# Volume per atom and density of crystals that contain phosphorus

8 crystals that contain phosphorus listed. Their volume per atom and density were calculated with PBE, run in VASP. Mean atomic mass here is a formula value, not an output of the runs.

```
crystal	structure	volume per atom (Å³)	density (g/cm³)	mean atomic mass (u)
Si4P	Pm-3m	19.50	2.441	29
LiYP	P-6m2	27.77	2.528	42
Nb2GaP3	P4/mmm	27.35	3.526	58
Al4BSbP2	P4/mmm	17.62	3.563	38
AlInAsP3	P4/mmm	23.47	3.651	52
SbP5	Cmmm	19.13	4.002	46
In3P	R-3m	35.47	4.394	94
CsPbP2	P4/mmm	30.63	5.449	101
```

For volume per atom, In3P is at the top with 35.47 Å³ and Al4BSbP2 at the bottom with 17.62 Å³. Crystals with a higher mean atomic mass mostly have a larger volume per atom too. Not without exceptions. AlInAsP3 is an exception with respect to LiYP. Its mean atomic mass is higher (52 u against 42 u), but its volume per atom is smaller (23.47 Å³ against 27.77 Å³).